### Calculated band gaps of crystals that contain oxygen

Listed below are 8 crystals that contain oxygen together with their band gaps. These values were obtained from WC calculations in FLEUR. All crystal structures had been relaxed with PBEsol before the present calculations were made. The mean atomic mass is not a calculated result. It follows directly from the chemical formula.

```
crystal    structure  mean atomic mass (u)  band gap (eV)
La2YAlO6        Amm2                 48.97          2.760
PtO2            Pnnm                 75.69          0.602
LaLuAl2O6      Fm-3m                 46.38          3.216
Ba2HfTiO6     P4/mmm                 59.70          2.359
Zr2Hf3O10       R-3m                 58.53          3.459
Fe3O4          Fd-3m                 33.08          0.000
ScNbO4         P-4m2                 33.64          1.861
BaSnO2        P2_1/c                 72.01          1.431
```

The largest band gap in the table belongs to Zr2Hf3O10 (3.459 eV). The smallest belongs to Fe3O4 (0.000 eV). No clear relation between mean atomic mass and band gap is apparent in this table. The mean atomic mass is nearly the same for Fe3O4 and ScNbO4 (33.08 u and 33.64 u), but their band gaps differ clearly, at 0.000 eV and 1.861 eV.